Band gaps calculated for crystals of space group P4/mmm that contain oxygen

For 6 crystals of space group P4/mmm that contain oxygen, the band gaps are given in the following table. The values were obtained from calculations with SCAN in GPAW. The structures were not relaxed in these calculations. They had already been relaxed with LDA. The mean atomic mass in the table is not a result of the calculations. It follows directly from the formula.

| crystal | band gap (eV) | mean atomic mass (u) |
|---|---|---|
| ScTaPb2O6 | 2.417 | 73.63 |
| Ba2ScTaO6 | 1.377 | 59.66 |
| ScTaSn2O6 | 1.859 | 55.93 |
| LuAl2BiO6 | 2.842 | 53.39 |
| LaAl2BiO6 | 3.426 | 49.78 |
| Ca2ScTaO6 | 2.434 | 40.21 |

In general, the band gap tends to be smaller where the mean atomic mass is higher. This is a tendency, not a strict rule. Not all crystals follow the trend, as ScTaPb2O6 and Ba2ScTaO6 show. The mean atomic mass is higher for ScTaPb2O6 (73.63 u versus 59.66 u), but the band gap of ScTaPb2O6, 2.417 eV, is larger than that of Ba2ScTaO6, 1.377 eV. The largest band gap in the table is found for LaAl2BiO6 (3.426 eV), and the smallest band gap for Ba2ScTaO6 (1.377 eV).

Calculations like these are not able to show that every one of these crystals can be made. A number of them exist only on paper.